**Crystals that contain magnesium: calculated effective electron mass and formation energy**

The effective electron mass and formation energy in this table belong to 8 crystals that contain magnesium and result from calculations with PBE in VASP 6.6.1.

| crystal | electron mass (mₑ) | formation energy (eV/atom) |
|---|---|---|
| MgZnCdO3 (Cm) | 0.19 | -1.69 |
| MgBeTe4 (P2_1/c) | 0.32 | -0.27 |
| La2MgTiO6 (P2_1/c) | 2.23 | -3.29 |
| MgZnO2 (Pm) | 0.27 | -2.01 |
| NaMg2Ta3O10 (P4/mmm) | 0.54 | -2.50 |
| MgZn2HgS4 (P3m1) | 0.15 | -0.76 |
| Mg3GeO4 (Cmmm) | 0.57 | -2.13 |
| Mg2Zn2Ge3SnO12 (R3) | 0.26 | -1.82 |

- Sort the table by effective electron mass, and the formation energy mostly decreases along it.
- MgBeTe4 does not fit this tendency: its effective electron mass is larger than that of MgZnCdO3 (0.32 mₑ against 0.19 mₑ), yet its formation energy is higher, -0.27 eV/atom against -1.69 eV/atom.
- The formation energy is highest for MgBeTe4, at -0.27 eV/atom, and lowest for La2MgTiO6, at -3.29 eV/atom.